We run GPAW with PBE on 8 crystals of space group Amm2 that contain tin and report their calculated formation energy, volume per atom and density of states near the Fermi level in the table. The formula alone fixes the mean atomic mass, so the calculations do not affect it.

```
crystal      formation energy (eV/atom)  mean atomic mass (u)  volume per atom (Å³)  DOS within 0.2 eV of the Fermi level (states/eV per atom)
Mn3CuAu2Sn2                        0.13                   107                16.923                                                      0.733
Pd4Si3Sn2                         −0.22                    83                20.199                                                      0.442
Zr3Ta3Sn4                         −0.12                   129                21.188                                                      0.415
Au4SnPbP4                         −0.15                   124                21.519                                                      0.342
Ag2AuSn                           −0.05                   133                19.490                                                      0.284
Cu3AgAu2Sn2                        0.01                   116                17.353                                                      0.270
Cu5AgSn2                           0.03                    83                15.521                                                      0.269
MgFeSn2H6                          0.30                    32                11.855                                                      0.251
```

The volume per atom ranges from 11.855 Å³ for MgFeSn2H6 to 21.519 Å³ for Au4SnPbP4. Where the formation energy is higher, the volume per atom is usually smaller. An exception is Mn3CuAu2Sn2, whose formation energy of 0.13 eV/atom is higher than that of Cu5AgSn2 (0.03 eV/atom), while its volume per atom, 16.923 Å³, is larger than that of Cu5AgSn2, 15.521 Å³. Such calculations cannot settle whether each crystal here can be made, and a few of them exist only on paper.